**A look at lattice parameter a, density and lattice parameter b in crystals of space group P2/m that contain nitrogen**

Here are 11 crystals of space group P2/m that contain nitrogen, with their lattice parameter a, density and lattice parameter b as calculated with MACE-MPA-0 using MACE 0.3.16.

| crystal | a (Å) | density (g/cm³) | b (Å) |
|---|---|---|---|
| Li5NCl2 | 6.7293 | 1.755 | 3.629 |
| Sc5AlN6 | 5.4539 | 4.215 | 3.151 |
| Al5InN6 | 5.1595 | 4.974 | 2.963 |
| Sc2GaInN4 | 5.4039 | 6.033 | 3.218 |
| ZrTiN2 | 5.4446 | 6.329 | 3.147 |
| Ga5InN6 | 5.6419 | 7.069 | 3.002 |
| Zr2CrMo5N8 | 5.0760 | 8.181 | 2.919 |
| HfNb2MoN4 | 5.1501 | 9.726 | 2.977 |
| WMo7N8 | 4.8979 | 10.112 | 2.828 |
| ZrWMo2N4 | 5.0512 | 10.233 | 2.911 |
| Zr3Hf5N8 | 5.5988 | 11.172 | 3.222 |

Looking at lattice parameter a alone, Li5NCl2 leads with 6.7293 Å, and WMo7N8 trails with 4.8979 Å. As a rule, lattice parameter a and lattice parameter b rise together in this table. Ga5InN6 and Sc2GaInN4 go against this tendency. Ga5InN6 has the larger lattice parameter a (5.6419 Å against 5.4039 Å), yet its lattice parameter b is smaller than that of Sc2GaInN4: 3.002 Å compared with 3.218 Å. Split the table in two. The 4 crystals that contain molybdenum average 5.0438 Å in lattice parameter a, the remainder 5.6331 Å.